For 8 crystals that contain lithium, the band gaps were calculated with DD-RSH-CAM using VASP 6.6.1, and the results are collected in the table below. Note on method: the structures were relaxed with HSE06 ahead of, and independently of, the calculations reported here. Of the quantities tabulated, only the mean atomic mass is obtained from the formula rather than calculated.

```
crystal  structure  mean atomic mass (u)  band gap (eV)
Li6I3N       P-3m1                    44           3.67
Li3BiO4      I-43m                    37           4.01
Li6Br3N      P-3m1                    30           3.99
Li4IN         R-3m                    28           3.30
Li3NbO4      I-43m                    22           7.11
Li6NCl3      P-3m1                    16           4.44
LiO       P4_2/mnm                    11           8.80
Li4NF         R-3m                    10           2.79
```

At 8.80 eV, the band gap of LiO exceeds that of every other entry, and at 2.79 eV, the band gap of Li4NF is below all the rest. In this table the mean atomic mass and the band gap vary without any obvious connection to one another. Averaged over the 3 crystals that contain oxygen, the band gap is 6.64 eV. For the remaining crystals the average is 3.64 eV.